# Crystals of space group P-4m2 that contain antimony: density, minimum optical phonon frequency, longitudinal speed of sound and elastic constant C13

Below are 10 crystals of space group P-4m2 that contain antimony. For each one the table gives the density, minimum optical phonon frequency, longitudinal speed of sound and elastic constant C13, as calculated with PBEsol in VASP 6.6.1.

| crystal | density (g/cm³) | min. optical phonon at Γ (cm⁻¹) | longitudinal speed of sound (km/s) | C13 (GPa) |
|---|---|---|---|---|
| In4Sb3N | 6.1 | 23.8 | 3.51 | 44.18 |
| NaIn3Sb2Te2 | 4.9 | 27.4 | 2.92 | 23.21 |
| AlTlSb2 | 6.0 | 34.5 | 3.42 | 34.14 |
| In4Sb3P | 5.5 | 35.4 | 3.74 | 36.85 |
| In4Sb3As | 5.7 | 36.1 | 3.62 | 35.86 |
| Al3BSb4 | 4.6 | 44.5 | 4.80 | 45.17 |
| AlGa3Sb4 | 5.2 | 50.4 | 4.23 | 38.31 |
| Al2Ga2Sb3As | 4.8 | 51.9 | 4.52 | 41.23 |
| ZrTiCo2Sb2 | 8.0 | 107.8 | 5.72 | 83.22 |
| B2SbP | 5.0 | 200.4 | 7.49 | 71.35 |

The highest minimum optical phonon frequency in the table belongs to B2SbP (200.4 cm⁻¹). The lowest minimum optical phonon frequency belongs to In4Sb3N (23.8 cm⁻¹). A higher longitudinal speed of sound mostly comes with a higher minimum optical phonon frequency in this table, though not in every case.

Exceptions exist. For In4Sb3N, the longitudinal speed of sound is 3.51 km/s and the minimum optical phonon frequency 23.8 cm⁻¹, for NaIn3Sb2Te2 they are 2.92 km/s and 27.4 cm⁻¹, so the longitudinal speed of sound of In4Sb3N is higher while its minimum optical phonon frequency is lower. Of the crystals listed, 4 contain indium. Their mean minimum optical phonon frequency is 30.7 cm⁻¹, while the others have a mean of 81.6 cm⁻¹.